**Results for crystals that contain selenium: volume per atom, maximum atomic spin moment and formation energy**

For this report I calculated the volume per atom, maximum atomic spin moment and formation energy of 6 crystals that contain selenium with HSE06, using the unnamed code, and the results are collected in the table. The mean atomic mass follows from the formula of each crystal and was not obtained from the calculations.

```
crystal,structure,volume per atom (Å³),max. spin moment of an atom (μB),formation energy (eV/atom),mean atomic mass (u)
MnCu3Se2S2,Cmm2,21.9,3.232,-0.323,58
Ba2Fe2H2Se2O,I4/mmm,19.1,3.539,-1.238,62
Ba2Fe2Se2Cl2O,I4/mmm,22.5,3.599,-1.802,70
Ba2Fe2Se2Br2O,I4/mmm,23.9,3.626,-1.611,80
FeAg2GeSe4,Pmn2_1,25.3,3.579,-0.400,83
InCoAgSe3,Cm,26.3,2.613,-0.612,86
```

Of all the crystals in the table, MnCu3Se2S2 has the highest formation energy (−0.323 eV/atom) and Ba2Fe2Se2Cl2O the lowest (−1.802 eV/atom). In general I found that a larger maximum atomic spin moment goes together with a lower formation energy, but not in every case.

An example that breaks the pattern is MnCu3Se2S2 compared with InCoAgSe3. Its maximum atomic spin moment (3.232 μB) is larger than that of InCoAgSe3 (2.613 μB), and still its formation energy (−0.323 eV/atom) is higher than the −0.612 eV/atom of InCoAgSe3. The mean formation energy is −1.550 eV/atom among the 3 crystals that contain oxygen and −0.445 eV/atom among those that do not. Ba2Fe2Se2Cl2O and FeAg2GeSe4 have nearly the same maximum atomic spin moment (3.599 μB and 3.579 μB), but their formation energies are clearly different, at −1.802 eV/atom and −0.400 eV/atom. Not all of these crystals are necessarily possible to make, and calculations like mine cannot show which are. Some exist only on paper.